# The maximum zone-centre phonon frequency without LO shift and minimum optical phonon frequency of crystals of space group Cm

The table below lists the maximum zone-centre phonon frequency without LO shift and minimum optical phonon frequency of 16 crystals of space group Cm, all of which were calculated with r2SCAN in the unnamed plane-wave code.

```
crystal      max. phonon at Γ, no LO shift (cm⁻¹)  min. optical phonon at Γ (cm⁻¹)
ZnAu2SnSe3S                                   314                            -44.1
ZnHgSe2                                       206                             16.9
ZnCd3HgTe5                                    171                             22.1
ZnCd3HgS5                                     308                             26.7
ZnAg2SnSe3S                                   312                             34.5
AlGa3Bi2As2                                   347                             37.2
ZnCu2SnSe3S                                   309                             61.4
AlIn2As2P                                     410                             63.3
Al2In3SbN4                                    665                             67.3
Al2GaInO6                                     843                             70.1
ZnCu2SiSeS3                                   489                             78.1
AlGaW2S8                                      459                             84.3
GaInN2                                        683                             90.6
YSc4InN6                                      654                            122.1
AlGaO3                                        806                            128.9
AlGa4InN6                                     708                            135.0
```

The highest minimum optical phonon frequency in the table belongs to AlGa4InN6 (135.0 cm⁻¹), and the lowest to ZnAu2SnSe3S (-44.1 cm⁻¹). There is a general tendency for the maximum zone-centre phonon frequency without LO shift to be higher where the minimum optical phonon frequency is higher, even if not every crystal follows it.

The comparison between YSc4InN6 and Al2GaInO6 runs the other way. Although the minimum optical phonon frequency of YSc4InN6 is higher, at 122.1 cm⁻¹ against 70.1 cm⁻¹, its maximum zone-centre phonon frequency without LO shift is lower, at 654 cm⁻¹ against 843 cm⁻¹. A further exception appears in the comparison of ZnCd3HgS5 with ZnAu2SnSe3S, where the higher minimum optical phonon frequency belongs to ZnCd3HgS5 (26.7 cm⁻¹ as opposed to -44.1 cm⁻¹) even though the maximum zone-centre phonon frequency without LO shift of ZnCd3HgS5, 308 cm⁻¹, is lower than that of ZnAu2SnSe3S, 314 cm⁻¹. Along ZnCu2SnSe3S 61.4 cm⁻¹, ZnAg2SnSe3S 34.5 cm⁻¹, ZnAu2SnSe3S -44.1 cm⁻¹, where only one element is replaced by the next one down its group, each step brings a drop in the minimum optical phonon frequency.

In the phonon table below, a negative frequency stands for an imaginary one, which means the structure is not stable in this form.